## Minimum direct gap, electron affinity and ionisation energy for a set of films with (110) faces

The table below gives the minimum direct gap, electron affinity and ionisation energy of 10 films with (110) faces, calculated with WC in GPAW. All structures had first been relaxed with r2SCAN, and the calculations were made on those.

```
crystal       crystal structure             film  minimum direct gap (eV)  electron affinity (eV)  ionisation energy (eV)
BeS(110)            zinc blende           15.5 Å                      4.4                    2.23                    6.44
TiO2(110)              I4_1/amd            4.0 Å                      1.9                    4.15                    6.01
BeSiAs2(110)              I-42d            3.8 Å                      1.4                    4.36                    5.64
Ga3AsN2(110)             Cmc2_1           10.3 Å                      1.4                    4.23                    5.42
AgInTe2(110)              I-42d            6.8 Å                      1.2                    4.28                    5.27
CsTlICl(110)               P4mm           10.3 Å                      2.9                    2.11                    5.02
ZnSnAs2(110)              I-42d            8.3 Å                      0.8                    4.43                    4.88
Si(110)                    Ia-3  9.3 Å, H-capped                      0.6                    3.94                    4.51
TiRuTe(110)        half-Heusler           10.7 Å                      0.3                    3.83                    4.08
Mg2Si(110)         antifluorite           11.2 Å                      0.4                    3.74                    3.93
```

Crystals with a higher ionisation energy tend, on the whole, to have a larger minimum direct gap as well. This does not hold for BeSiAs2(110) and CsTlICl(110). The ionisation energy of BeSiAs2(110) is higher, at 5.64 eV against 5.02 eV, but its minimum direct gap is smaller, at 1.4 eV against 2.9 eV. The minimum direct gap is largest for BeS(110) and smallest for TiRuTe(110), at 4.4 eV and 0.3 eV.